## Table of maximum zone-centre phonon frequency without LO shift, Young's modulus and elastic constant C44 for crystals that contain nitrogen

This table covers 16 crystals that contain nitrogen. For each of them it gives the maximum zone-centre phonon frequency without LO shift, Young's modulus and elastic constant C44. The values come from PET-OMAD-S calculations run in UPET 0.3.1.

| crystal | max. phonon at Γ, no LO shift (cm⁻¹) | Young's modulus (GPa) | C44 (GPa) |
|---|---|---|---|
| Ti2Mo2CN (I-4m2) | 760.90 | 230.2 | 88.6 |
| ZrTaN2 (P-6) | 712.83 | 380.6 | 164.6 |
| MgGeN2 (R-3m) | 674.55 | 362.7 | 123.7 |
| Al4SbAsN2 (P-42m) | 662.09 | 84.6 | 33.2 |
| MgSnN2 (R3m) | 660.14 | 145.5 | 45.4 |
| Sc6GaN7 (R-3m) | 657.47 | 316.6 | 110.5 |
| Y3Sc2GaN6 (P3m1) | 614.28 | 238.4 | 91.9 |
| Ti4AlInN2 (P-6m2) | 604.55 | 228.6 | 97.8 |
| TaVN (P3m1) | 602.59 | 251.8 | 71.8 |
| Zr6CN3 (R3) | 596.18 | 271.2 | 101.3 |
| Ti2MoN3 (P-3m1) | 589.14 | 320.5 | 157.5 |
| Sc3TiN4 (Pm-3m) | 585.91 | 440.7 | 183.5 |
| LaIn2N3 (P-3m1) | 570.71 | 237.1 | 74.2 |
| InNi3N (Pm-3m) | 532.43 | 184.3 | 61.4 |
| GaCu3N (Pm-3m) | 507.13 | 75.5 | 19.7 |
| MgZn2N2 (P-3m1) | 437.90 | 159.1 | 73.9 |

Sorted by Young's modulus, the table starts with GaCu3N at 75.5 GPa. It ends with Sc3TiN4 at 440.7 GPa. The table shows a tendency. A higher Young's modulus usually comes with a higher elastic constant C44. TaVN does not fit this pattern when set beside Ti4AlInN2. Its Young's modulus is higher, 251.8 GPa against 228.6 GPa. Its elastic constant C44 is lower, 71.8 GPa against 97.8 GPa. The 3 crystals that contain scandium have a mean Young's modulus of 331.9 GPa. The others have a mean of 225.5 GPa. These calculations do not show whether every crystal here can be made. Some of them exist only on paper.